# Computed volume per atom and density of selected crystals that contain germanium

This table collects calculated volume per atom and density for 16 crystals that contain germanium. The calculations were carried out in VASP with r2SCAN. It should be said that the mean atomic mass is taken from the formula and is not an output of the calculations. These results do not show whether all of the crystals can be made in practice, and some of them have only been proposed on paper.

| crystal | structure | volume per atom (Å³) | mean atomic mass (u) | density (g/cm³) |
|---|---|---|---|---|
| BaSrGe | half-Heusler | 40.51 | 99.19 | 4.066 |
| Si5Ge6Sn | P3m1 | 22.52 | 57.91 | 4.270 |
| GeSe2 | I-42d | 28.17 | 76.86 | 4.531 |
| Si5GePb2 | Cm | 24.63 | 78.43 | 5.288 |
| ZnGe3O7 | C2 | 11.10 | 35.93 | 5.373 |
| CrGe | P6_3/mmc | 19.23 | 62.31 | 5.380 |
| SiGe2Sn4Pb | Pm | 30.62 | 106.92 | 5.798 |
| CuGe2Te2Se | Imm2 | 25.74 | 90.50 | 5.839 |
| HfTi2GeO8 | Pmm2 | 11.23 | 39.57 | 5.853 |
| CoCu2GeTe4 | I-42m | 26.50 | 96.13 | 6.023 |
| NbGeSnC | P3m1 | 18.58 | 74.06 | 6.621 |
| TiGe2 | Immm | 15.98 | 64.38 | 6.689 |
| Cr3Ge | Cu3Au type | 12.01 | 57.15 | 7.902 |
| ZrNiGe | Pnma | 15.54 | 74.18 | 7.928 |
| Co8SiGe3 | P-6m2 | 10.97 | 59.79 | 9.047 |
| Pt2Ge3 | Pnma | 17.62 | 121.61 | 11.463 |

On the whole, crystals with a higher mean atomic mass also have a larger volume per atom, although the pattern is not perfect. Pt2Ge3 goes against this. Its mean atomic mass is higher than that of GeSe2 (121.61 u against 76.86 u), yet its volume per atom is smaller (17.62 Å³ against 28.17 Å³). Another case that does not fit is ZrNiGe against Si5Ge6Sn. Although ZrNiGe has the higher mean atomic mass, at 74.18 u rather than 57.91 u, its volume per atom of 15.54 Å³ is smaller than the 22.52 Å³ calculated for Si5Ge6Sn.